Calculated maximum atomic spin moment and maximum shift of a host atom of point defects in crystals that contain cobalt

Listed here are 15 point defects in crystals that contain cobalt together with their maximum atomic spin moment and maximum shift of a host atom. The calculations used PBE as implemented in the unnamed code.

| crystal | crystal structure | defect | max. spin moment of an atom (μB) | max. shift of a host atom (Å) |
|---|---|---|---|---|
| MnCoNi6 | P4/mmm | Ni vacancy (next to 4 Mn and 8 Ni), cell of 31 atoms | 3.4 | 0.102 |
| Fe7Co6Ni | P2/m | Co-on-Fe antisite (site 3 of 4), cell of 28 atoms | 2.8 | 0.130 |
| LiCoF4 | P2_1/c | Li vacancy, cell of 35 atoms | 2.8 | 0.211 |
| Ba2CoH6O6 | P2_1/c | H vacancy (site 3 of 3), cell of 29 atoms | 2.6 | 0.515 |
| Fe4Co | I4/m | Fe-on-Co antisite, cell of 25 atoms | 2.5 | 0.006 |
| CoCl2 | – | Cl vacancy, sheet, cell of 35 atoms | 2.5 | 0.275 |
| NaCo5O3F5 | Cm | H interstitial, cell of 29 atoms | 2.4 | 0.265 |
| CoO | R-3m | O vacancy, cell of 27 atoms | 2.3 | 0.187 |
| Co9S8 | Fm-3m | Co-on-S antisite (4-fold site), cell of 34 atoms | 2.0 | 0.091 |
| FeCoB2 | Pmn2_1 | Co vacancy, cell of 31 atoms | 1.3 | 0.059 |
| CoSi2 | fluorite | Co-on-Si antisite, cell of 24 atoms | 0.9 | 0.013 |
| TiNbCo4 | F-43m | Nb vacancy, cell of 23 atoms | 0.8 | 0.353 |
| TiCoGe | P-62m | N interstitial, cell of 28 atoms | 0.5 | 0.268 |
| MgCo2O4 | spinel | Co vacancy, cell of 27 atoms | 0.4 | 0.296 |
| AlCo | CsCl type | H interstitial, cell of 33 atoms | 0.1 | 0.108 |

Across these crystals, knowing the maximum atomic spin moment says little about the maximum shift of a host atom. Maximum shift of a host atom ranges from 0.006 Å for the Fe-on-Co antisite in Fe4Co up to 0.515 Å for the H vacancy in Ba2CoH6O6. Averaged over the 4 crystals that contain oxygen, the maximum shift of a host atom is 0.316 Å. The remaining crystals average 0.147 Å.